Below are density, maximum zone-centre phonon frequency without LO shift, mean nearest-neighbour distance and minimum optical phonon frequency of 9 crystals of three elements. They come from optB88-vdW calculations run in SIESTA 5.4.2.

| crystal | density (g/cm³) | max. phonon at Γ, no LO shift (cm⁻¹) | mean nearest-neighbour distance (Å) | min. optical phonon at Γ (cm⁻¹) |
|---|---|---|---|---|
| GaBN2 (R3m) | 5.062 | 1058.2 | 1.67 | 258.17 |
| Li2GaRh (F-43m) | 5.694 | 421.2 | 2.60 | 172.48 |
| HfSiO4 (Cmmm) | 7.196 | 838.6 | 1.87 | 134.88 |
| SrCaF4 (R-3m) | 3.791 | 338.7 | 2.39 | 115.59 |
| Ba2HfO4 (I4/mmm) | 7.263 | 541.1 | 2.26 | 90.21 |
| PbTiO3 (P4mm) | 7.799 | 620.1 | 2.04 | 88.84 |
| NiIr2Si6 (I4/mmm) | 7.402 | 384.7 | 2.44 | 86.31 |
| Hg2TeSe (R3m) | 7.536 | 163.6 | 2.75 | 13.49 |
| KHgCl3 (cubic perovskite) | 3.804 | 246.8 | 2.88 | -34.07 |

On the whole, the maximum zone-centre phonon frequency without LO shift drops as the mean nearest-neighbour distance rises. One exception involves Li2GaRh and SrCaF4. Of the two, Li2GaRh has the larger mean nearest-neighbour distance, 2.60 Å to 2.39 Å. Its maximum zone-centre phonon frequency without LO shift, at 421.2 cm⁻¹, is higher than the 338.7 cm⁻¹ of SrCaF4. KHgCl3 has the largest mean nearest-neighbour distance in the table, at 2.88 Å. GaBN2 has the smallest, at 1.67 Å. Negative frequencies in the phonon table stand for imaginary frequencies. An imaginary frequency means the structure is not stable in this form.